### Computed mean nearest-neighbour distance, layer spacing and maximum atomic spin moment for sheets that contain iron

This table collects the mean nearest-neighbour distance, layer spacing and maximum atomic spin moment of 8 sheets that contain iron. Each value was calculated in VASP with rev-vdW-DF2.

<table>
<tr><th>crystal</th><th>form</th><th>mean nearest-neighbour distance (Å)</th><th>layer spacing (Å)</th><th>max. spin moment of an atom (μB)</th></tr>
<tr><td>Fe2PBr</td><td>4 layers</td><td>2.3451</td><td>5.8157</td><td>2.268</td></tr>
<tr><td>CdFeCl4</td><td>2 layers</td><td>2.5064</td><td>5.8291</td><td>3.507</td></tr>
<tr><td>FeBr2</td><td>2 layers</td><td>2.6019</td><td>6.2253</td><td>3.452</td></tr>
<tr><td>FePS3</td><td>2 layers</td><td>2.1300</td><td>6.3015</td><td>3.122</td></tr>
<tr><td>MnFeP2S6</td><td>2 layers</td><td>2.1409</td><td>6.3168</td><td>3.908</td></tr>
<tr><td>FeCl2</td><td>turned 180°, Cl over Cl</td><td>2.4492</td><td>6.3705</td><td>3.498</td></tr>
<tr><td>FeI2</td><td>3 layers</td><td>2.8032</td><td>6.7240</td><td>3.361</td></tr>
<tr><td>AlFeCl2O2</td><td>2 layers</td><td>2.0387</td><td>7.8387</td><td>3.427</td></tr>
</table>

The mean nearest-neighbour distance and the layer spacing show no clear relation in this table. With 2.8032 Å, the mean nearest-neighbour distance of FeI2 is the largest in the table. That of AlFeCl2O2, 2.0387 Å, is the smallest.